Crystals of space group R-3m that contain nitrogen: Debye temperature, elastic constant C33, elastic constant C44 and density

To get a feel for how such data can be read, we start from a table of 8 crystals of space group R-3m that contain nitrogen. Their Debye temperature, elastic constant C33, elastic constant C44 and density were calculated with LDA in CP2K 2026.2.

```json
[
  {"crystal": "ZnSiN2", "elastic Debye temperature (K)": 761, "C33 (GPa)": 531.2, "C44 (GPa)": 65.52, "density (g/cm³)": 6.03},
  {"crystal": "InAlN2", "elastic Debye temperature (K)": 685, "C33 (GPa)": 491.7, "C44 (GPa)": 127.72, "density (g/cm³)": 6.88},
  {"crystal": "GaAlN2", "elastic Debye temperature (K)": 902, "C33 (GPa)": 617.4, "C44 (GPa)": 157.53, "density (g/cm³)": 5.97},
  {"crystal": "ScInN2", "elastic Debye temperature (K)": 608, "C33 (GPa)": 376.6, "C44 (GPa)": 90.06, "density (g/cm³)": 6.71},
  {"crystal": "ZnGeN2", "elastic Debye temperature (K)": 598, "C33 (GPa)": 446.7, "C44 (GPa)": 55.55, "density (g/cm³)": 7.46},
  {"crystal": "YAlN2", "elastic Debye temperature (K)": 652, "C33 (GPa)": 439.2, "C44 (GPa)": 111.92, "density (g/cm³)": 5.43},
  {"crystal": "YInN2", "elastic Debye temperature (K)": 496, "C33 (GPa)": 316.5, "C44 (GPa)": 73.04, "density (g/cm³)": 7.35},
  {"crystal": "ScAlN2", "elastic Debye temperature (K)": 964, "C33 (GPa)": 535.9, "C44 (GPa)": 151.29, "density (g/cm³)": 4.38}
]
```

If we sort the table by density, ZnGeN2 comes out on top with 7.46 g/cm³, and ScAlN2 sits at the bottom with 4.38 g/cm³. The Debye temperature and the density generally move in opposite directions here: where the Debye temperature is higher, the density is usually lower. Not every pair follows the trend, however. ZnSiN2 has a higher Debye temperature than YAlN2, with 761 K compared with 652 K, but its density of 6.03 g/cm³ is higher than the 5.43 g/cm³ of YAlN2.